The formation energy and density of crystals of three elements

Calculations with PBE+D3(BJ) in CP2K 2026.2 give the formation energy and density of the 19 crystals of three elements listed in the table below.

| crystal | structure | formation energy (eV/atom) | density (g/cm³) |
|---|---|---|---|
| SnSiO4 | C222_1 | -2.0290 | 3.8 |
| ZnGeO3 | C2/m | -1.5084 | 5.7 |
| LaAlTe3 | I-4m2 | -0.8056 | 5.0 |
| Ba3Sr2Bi3 | P-4m2 | -0.6658 | 6.1 |
| Ca2ZnBi2 | Ibam | -0.6390 | 6.3 |
| GaIn3Se4 | Pm | -0.5017 | 5.4 |
| Zn2AsBr | R3m | -0.3936 | 4.7 |
| Ga2InAs3 | I-4m2 | -0.2484 | 5.3 |
| Bi3Te2S | P-3m1 | -0.2413 | 8.0 |
| InTlTe5 | I-4 | -0.1911 | 6.6 |
| GaAgTe2 | Aem2 | -0.1635 | 5.8 |
| Ga5Sb4As | R3m | -0.1403 | 5.4 |
| In3SbP2 | C222_1 | -0.1231 | 5.1 |
| MgB2H8 | P-3m1 | -0.0950 | 0.9 |
| Ga2InSb3 | P3m1 | -0.0880 | 5.5 |
| ZnGeAs2 | P-4m2 | -0.0879 | 5.2 |
| CuAg5Sb2 | Pm | 0.0762 | 9.6 |
| AlBSb2 | P-4m2 | 0.3214 | 5.0 |
| Si2SnC | Pmn2_1 | 0.3485 | 4.3 |

If one sorts the table by formation energy, the density shows no clear pattern along the list.